For 16 films that contain molybdenum, the work function and density of states near the Fermi level below were computed with r2SCAN using VASP 6.6.1. Structures: relaxed with PBEsol before these calculations.

| crystal | crystal structure | film | work function (eV) | DOS within 0.2 eV of the Fermi level (states/eV per atom) |
|---|---|---|---|---|
| TiMoN(11-20) | P3m1 | 6.0 Å | 3.47 | 0.542 |
| NbWMo2(001) | – | 10 Å, Nb at the surface | 3.60 | 0.619 |
| ZrTiMo2C4(010) | C2/m | 7.7 Å | 3.71 | 0.501 |
| Ti2Mo2CN3(100) | Imm2 | 4.3 Å | 3.80 | 0.593 |
| TaMoN2(11-20) | P3m1 | 7.7 Å | 3.83 | 0.393 |
| Al4RuMo(010) | Cmmm | 16.9 Å | 3.84 | 0.599 |
| Nb2WMo2(0001) | R-3m | 9.2 Å | 3.88 | 0.857 |
| TaMoN(100) | P4/nmm | 7.7 Å | 3.94 | 0.612 |
| TaWMo(100) | Fmm2 | 4.8 Å | 3.99 | 1.278 |
| Al12Mo(001) | Im-3 | 11.3 Å | 4.10 | 0.410 |
| Mo2Si3Ge(010) | Amm2 | 9.1 Å | 4.17 | 0.407 |
| WMo(001) | P2_1/m | 20.5 Å | 4.33 | 0.595 |
| W3Mo4(110) | C2/m | 8.6 Å | 4.39 | 0.797 |
| TiMoSi(001) | – | 7 Å, Mo at the surface | 4.76 | 0.671 |
| Mo2As2O(0001) | R-3m | 12.6 Å | 4.82 | 0.836 |
| W3Mo2Si10(001) | C2/m | 14.8 Å | 5.09 | 0.351 |

The density of states near the Fermi level is highest for TaWMo(100), at 1.278 states/eV per atom, and lowest for W3Mo2Si10(001), at 0.351 states/eV per atom. Sorting by work function gives no clear order in density of states near the Fermi level. The work function hardly separates TaMoN(100) (3.94 eV) from TaWMo(100) (3.99 eV), but the density of states near the Fermi level does: 0.612 states/eV per atom against 1.278 states/eV per atom.